Results for crystals that contain calcium: volume per atom, effective electron mass and band gap

We calculate volume per atom, effective electron mass and band gap for 12 crystals that contain calcium with PBE+D3(BJ), running CP2K 2026.2, and list the results below. The column of mean atomic mass comes from the chemical formula alone.

<table>
<tr><th>crystal</th><th>volume per atom (Å³)</th><th>electron mass (mₑ)</th><th>mean atomic mass (u)</th><th>band gap (eV)</th></tr>
<tr><td>SrCa3Zn2N4 (Amm2)</td><td>16.6</td><td>1.279</td><td>39.46</td><td>0.682</td></tr>
<tr><td>BaSrCa4F12 (C2/m)</td><td>15.2</td><td>0.538</td><td>34.07</td><td>6.941</td></tr>
<tr><td>CaH2O2 (P-3m1)</td><td>10.7</td><td>0.479</td><td>14.82</td><td>4.247</td></tr>
<tr><td>CsCaF3 (cubic perovskite)</td><td>19.0</td><td>0.455</td><td>46.00</td><td>6.987</td></tr>
<tr><td>CsCaH3 (cubic perovskite)</td><td>19.2</td><td>0.452</td><td>35.20</td><td>3.170</td></tr>
<tr><td>Ca2PI (R-3m)</td><td>28.5</td><td>0.431</td><td>59.51</td><td>1.534</td></tr>
<tr><td>Ca2NF (P-3m1)</td><td>15.7</td><td>0.373</td><td>28.29</td><td>1.667</td></tr>
<tr><td>CaHgCl4 (P-4m2)</td><td>25.8</td><td>0.361</td><td>63.74</td><td>1.385</td></tr>
<tr><td>Ca4SbPO (I4mm)</td><td>23.4</td><td>0.227</td><td>47.01</td><td>1.138</td></tr>
<tr><td>CaZnAsI (Pmm2)</td><td>34.2</td><td>0.209</td><td>76.82</td><td>1.089</td></tr>
<tr><td>Ca4Sb2O (I4/mmm)</td><td>25.0</td><td>0.192</td><td>59.98</td><td>0.817</td></tr>
<tr><td>CaCu2SnSe4 (I-42m)</td><td>25.6</td><td>0.084</td><td>75.22</td><td>0.302</td></tr>
</table>

The table shows the effective electron mass mostly running against the mean atomic mass: higher mean atomic mass, smaller effective electron mass. Not every pair follows the pattern. For SrCa3Zn2N4 and Ca2NF, the mean atomic masses are 39.46 u and 28.29 u, so SrCa3Zn2N4 has the higher mean atomic mass, yet the effective electron masses are 1.279 mₑ and 0.373 mₑ, and the effective electron mass of SrCa3Zn2N4 is the larger one. Measured band gaps are usually larger than those calculated with PBE+D3(BJ).